**Calculated densities of states near the Fermi level of crystals of space group Fmmm**

The densities of states near the Fermi level shown here for 13 crystals of space group Fmmm are calculated values. VASP was used, with r2SCAN as the method. The mean atomic mass column is obtained from the formula alone, not from the calculations.

| crystal | DOS within 0.2 eV of the Fermi level (states/eV per atom) | mean atomic mass (u) |
|---|---|---|
| W5Mo2 | 0.47 | 158.7 |
| W6Mo | 0.43 | 171.3 |
| Ta3W2 | 0.85 | 182.1 |
| Nb2Ag | 0.65 | 97.9 |
| Nb3W2 | 0.82 | 129.3 |
| ScNbSi | 0.47 | 55.3 |
| Pb2TeS | 0.16 | 143.5 |
| MgSnPb | 0.46 | 116.7 |
| GaAuTeS | 0.57 | 106.6 |
| ReW2 | 0.69 | 184.6 |
| Ti4Si3Ge | 0.56 | 43.5 |
| Cs2PtSn2S4 | 0.58 | 91.8 |
| Ti2W5 | 0.85 | 145.0 |

A nearly equal mean atomic mass (143.5 u and 145.0 u) does not imply a similar density of states near the Fermi level, as is seen for Pb2TeS and Ti2W5, with 0.16 states/eV per atom and 0.85 states/eV per atom. When the mean atomic mass and the density of states near the Fermi level are compared across the table, no consistent relation is found. The 6 crystals that contain tungsten have a mean density of states near the Fermi level of 0.68 states/eV per atom, the others one of 0.49 states/eV per atom.